**Calculated distance to the site's neighbours, gap between filled and empty levels and change in volume per atom of point defects in crystals that contain silver**

The table below lists the distance to the site's neighbours, gap between filled and empty levels and change in volume per atom of 11 point defects in crystals that contain silver. All values were calculated with r2SCAN+D4 in the unnamed plane-wave code.

```
crystal      crystal structure                                          defect  mean distance to neighbours (Å)  gap between filled and empty levels (eV)  change in volume (%)
GaInCuAgTe4                I-4                                          20% Hg                             2.80                                      0.00                 0.687
AlAgSeS                    R3m  25% Zn, +3% biaxial strain in the (0001) plane                             2.23                                      0.00                 0.043
Ag2O3                     Fdd2                                        12.5% In                             2.15                                      0.43                 0.625
BaAgBi                P6_3/mmc                      Sr-doped, cell of 24 atoms                             3.64                                      0.00                -1.185
AlAg2BS4                   I-4                      In-doped, cell of 40 atoms                             2.43                                      2.37                 4.001
ZnAg2SiTe4                 I-4                      Bi-doped, cell of 40 atoms                             2.94                                      0.16                 2.340
AgGaS2                   I-42d                                        6.25% In                             2.45                                      1.55                 0.855
CdCuAgSiTe4                I-4                      Ga-doped, cell of 40 atoms                             2.76                                      0.00                -0.151
AlAgO2                    R-3m                      Se-doped, cell of 52 atoms                             2.34                                      1.73                 3.402
InAgO2                    R-3m                      Cd-doped, cell of 28 atoms                             2.29                                      0.00                 0.281
Ag3AsS4                 Pmn2_1                      Te-doped, cell of 32 atoms                             2.72                                      0.71                 2.610
```

For the rest of the table the mean gap between filled and empty levels was 0.36 eV, whereas for the 3 crystals that contain aluminium it was 1.37 eV. A tendency was apparent for the gap between filled and empty levels to be larger in crystals whose change in volume per atom was larger. A comparison of GaInCuAgTe4 with 20% Hg and Ag2O3 with 12.5% In gave a contrary result: GaInCuAgTe4 with 20% Hg had a larger change in volume per atom (0.687 %, against 0.625 % for Ag2O3 with 12.5% In), but its gap between filled and empty levels was smaller (0.00 eV, against 0.43 eV).